Computed formation energy and maximum atomic spin moment for crystals of space group P4/nmm

We calculated the formation energy and maximum atomic spin moment of 8 crystals of space group P4/nmm with PBEsol, running the calculations in GPAW. The table gathers the results. Note the difference in origin: the mean atomic mass follows from the formula, not from the calculations.

```
crystal   mean atomic mass (u)  formation energy (eV/atom)  max. spin moment of an atom (μB)
SrMnBi2                 140.13                     -0.3152                               3.6
MnInNiCu                 73.00                      0.0062                               3.4
Li2CeP2                  43.19                     -0.8530                               0.7
SrMnPb2                 139.24                     -0.0337                               3.5
NiCu                     61.12                      0.0190                               0.4
CaCeSbO                  79.49                     -1.7687                               0.7
MgMnSb2                  80.69                     -0.0174                               3.0
CeAg2P2                  83.56                     -0.4050                               0.7
```

Sort the rows by maximum atomic spin moment and the mean atomic mass mostly climbs along with it, so a larger maximum atomic spin moment usually means a higher mean atomic mass. Not every pair follows this rule. MnInNiCu has a larger maximum atomic spin moment than CeAg2P2 (3.4 μB against 0.7 μB), yet its mean atomic mass is lower: 73.00 u against 83.56 u. The 4 crystals that contain manganese have a mean maximum atomic spin moment of 3.4 μB. For the others the mean is 0.6 μB.